This table holds 13 films that contain antimony. The mean nearest-neighbour distance and ionisation energy shown for each were calculated with PBEsol in VASP.

| crystal | crystal structure | film | mean nearest-neighbour distance (Å) | ionisation energy (eV) |
|---|---|---|---|---|
| GaInSbP(11-20) | P3m1 | 4.2 Å | 2.4308 | 5.27 |
| GaSb(11-20) | wurtzite | 4.3 Å | 2.5995 | 5.11 |
| PdSbSe(001) | P2_13 | 6.3 Å | 2.5641 | 4.81 |
| WSbP(010) | Cmc2_1 | 6.0 Å | 2.4793 | 4.80 |
| In5SbAs2P2(100) | I-4m2 | 8.6 Å | 2.5903 | 4.75 |
| Al2GaInSb2P2(010) | Cm | 8.3 Å | 2.4487 | 4.74 |
| LiSbTe2(11-20) | P-3m1 | 6.4 Å | 2.8794 | 4.69 |
| GaIn4Sb5(100) | Imm2 | 6.8 Å | 2.7569 | 4.62 |
| Ga3Sb2As(100) | I-4m2 | 10.6 Å | 2.5445 | 4.53 |
| TlSbPBr(11-20) | R3m | 7.9 Å | 2.7212 | 4.24 |
| BiSbTe4(010) | C2/m | 9.2 Å | 2.8695 | 4.14 |
| YbMg2Sb2(0001) | P-3m1 | 14.8 Å | 2.8726 | 3.83 |
| KCdSb(100) | P4/nmm | 7.2 Å | 3.0595 | 3.39 |

Of all entries, KCdSb(100) has the largest mean nearest-neighbour distance, at 3.0595 Å, and GaInSbP(11-20) the smallest, at 2.4308 Å. I see a tendency for ionisation energy and mean nearest-neighbour distance to move in opposite directions, with some exceptions.

Among the exceptions I count GaSb(11-20) and Al2GaInSb2P2(010). Here the crystal with the higher ionisation energy, GaSb(11-20) (5.11 eV against 4.74 eV), has the larger mean nearest-neighbour distance (2.5995 Å against 2.4487 Å). The same happens with LiSbTe2(11-20) and TlSbPBr(11-20). Although the ionisation energy of LiSbTe2(11-20) is higher than that of TlSbPBr(11-20) (4.69 eV and 4.24 eV), the mean nearest-neighbour distance of LiSbTe2(11-20) is larger: 2.8794 Å compared with 2.7212 Å.